Calculated minimum direct gap, density and volume per atom for 9 crystals that contain phosphorus. Method LAK, program VASP.

```
crystal            minimum direct gap (eV)  density (g/cm³)  volume per atom (Å³)
NaPCO (R3m)                          3.362              1.7                19.633
KMgP (P4/nmm)                        2.685              2.1                24.632
Ca2LaPC (P4mm)                       0.982              3.3                26.209
GaBP2 (R3m)                          1.739              3.6                16.297
AlGaIn2P4 (P3m1)                     1.465              3.9                23.761
AlInSbP (P3m1)                       0.590              4.3                28.614
In5As2P3 (I-4m2)                     0.853              4.8                27.983
GaIn3As2P2 (Pmm2)                    0.802              4.9                26.738
RuP2 (Pnnm)                          1.206              6.0                14.962
```

Where the minimum direct gap is larger, the volume per atom is mostly smaller. KMgP and RuP2 go against the trend. Minimum direct gap: 2.685 eV and 1.206 eV. Volume per atom: 24.632 Å³ and 14.962 Å³, so the volume per atom of KMgP is larger. NaPCO has the largest minimum direct gap in the table, 3.362 eV. AlInSbP has the smallest, 0.590 eV. Averaged over the 4 crystals that contain indium, the minimum direct gap is 0.927 eV. Over the rest it is 1.995 eV.